### Calculated elastic constant C44, Young's modulus and elastic constant C11 of crystals of space group I4/mmm

MACE-MPA-0 calculations in MACE give the elastic constant C44, Young's modulus and elastic constant C11 shown below for 11 crystals of space group I4/mmm.

| crystal | C44 (GPa) | Young's modulus (GPa) | C11 (GPa) |
|---|---|---|---|
| Mg3H2Cl4 | 8.37 | 37.3 | 48 |
| BaMnBiP | 22.78 | 59.7 | 67 |
| Si | 33.17 | 86.5 | 112 |
| Y2Al5In | 58.00 | 121.1 | 140 |
| Sr3Ga2O6 | 54.53 | 136.4 | 160 |
| AgPt2BiO4 | 24.09 | 107.9 | 170 |
| ZnCd2N2 | 12.74 | 69.8 | 173 |
| TiVGe | 78.08 | 197.1 | 212 |
| HoOs2Ge2 | 49.19 | 152.6 | 218 |
| Fe2NiPt | 106.09 | 205.3 | 239 |
| HfCr2N3 | 43.77 | 167.0 | 358 |

A higher elastic constant C44 mostly goes with a higher Young's modulus. Compared with HfCr2N3, Y2Al5In has a higher elastic constant C44 (58.00 GPa, 43.77 GPa) and still a lower Young's modulus (121.1 GPa, 167.0 GPa). Of all entries, Fe2NiPt has the highest Young's modulus, at 205.3 GPa, and Mg3H2Cl4 the lowest, at 37.3 GPa.